For 15 crystals that contain nickel, formation energy and net spin moment per atom were calculated with PBEsol using SIESTA and are tabulated below. The mean atomic mass is not calculated but follows from the formula.

```
crystal      structure  formation energy (eV/atom)  net moment per atom (μB)  mean atomic mass (u)
FeNiPt            P3m1                     -0.0455                     1.259                103.21
MnFeNiPt           R3m                      0.0614                     1.754                 91.14
Co3Ni8Pt          C2/m                      0.0029                     0.905                 70.12
Fe2NiPd         P4/mmm                      0.0727                     1.701                 69.20
FeNi3            Fm-3m                      0.0194                     1.107                 57.98
Fe3NiP2         Pmn2_1                     -0.5726                     0.624                 48.03
Co5NiCu2        P4/mmm                      0.1007                     1.080                 60.06
Ni3Ag2SbO8        R-3m                     -0.7570                     0.210                 45.83
MgFe4NiO8        F-43m                     -1.4694                     0.429                 31.03
NiCN2             Cmcm                      0.1190                     0.000                 24.68
Cd5NiO6           P31m                     -1.0257                     0.185                 59.73
Co3NiCu3Hg       P-6m2                      0.2055                     0.633                 78.34
MnFeNi2           Imm2                      0.0038                     0.000                 57.04
Fe2Co3Ni2Pt       Fmm2                     -0.0231                     1.446                 75.12
Ni2Pd             Immm                      0.0517                     0.563                 74.60
```

Mean atomic mass and net spin moment per atom tend to rise together. Ni2Pd is an exception: its mean atomic mass is higher than that of FeNi3 (74.60 u against 57.98 u), yet its net spin moment per atom is smaller (0.563 μB against 1.107 μB).